The table below lists the band gaps of 11 crystals that contain oxygen, calculated with PBEsol in FLEUR. Structural relaxation had been carried out beforehand using LDA. The mean atomic mass is not a calculated quantity but follows directly from the chemical formula.

\begin{tabular}{lrrr}
\hline
crystal & structure & band gap (eV) & mean atomic mass (u) \\
\hline
Mg4ZnCdO6 & P2/m & 2.631 & 30.9 \\
FeO & zinc blende & 0.000 & 35.9 \\
Ca2TaAlO6 & I4/m & 4.101 & 38.4 \\
La2ScTiO6 & P4/mmm & 0.000 & 46.7 \\
Cu2O & Pn-3m & 0.634 & 47.7 \\
NaLaO2 & R-3m & 4.113 & 48.5 \\
TaNbO5 & Pm & 1.853 & 50.6 \\
BaSrNb2O6 & P4/mmm & 0.000 & 50.7 \\
TiMn2AuO4 & Pmmm & 0.000 & 52.3 \\
BaZr2PbO6 & Pmm2 & 3.420 & 62.3 \\
Ba2ZrHfO6 & P4/mmm & 3.406 & 64.0 \\
\hline
\end{tabular}

For TaNbO5 and BaSrNb2O6, the mean atomic mass is almost equal (50.6 u and 50.7 u), but the band gap is 1.853 eV and 0.000 eV, respectively. In the present data, the mean atomic mass gives no reliable indication of the band gap.